# Computed minimum direct gap and effective electron mass for crystals of four elements

The following table contains calculated values of the minimum direct gap and effective electron mass for 8 crystals of four elements. The calculations were performed in SIESTA with PBEsol.

```
crystal     structure  minimum direct gap (eV)  electron mass (mₑ)
NaLiNb2O6          R3                    3.061                 1.1
KLaAsCl           R3m                    1.795                 1.0
Cs2AlCuCl6      P-3m1                    2.441                 0.5
La2YScO6        P-3m1                    1.909                 0.5
Hf2SiSnO8        Imm2                    2.347                 0.4
MgZnGe2O6          Cm                    1.732                 0.3
NaAsPI           P4mm                    1.234                 0.3
NaAgB2S4         I422                    1.887                 0.3
```

In general, crystals with a larger minimum direct gap also have a larger effective electron mass, although the relation is not strict. One exception is Hf2SiSnO8, compared with KLaAsCl. Although the minimum direct gap of Hf2SiSnO8 is larger (2.347 eV against 1.795 eV), its effective electron mass (0.4 mₑ) is smaller than that of KLaAsCl (1.0 mₑ).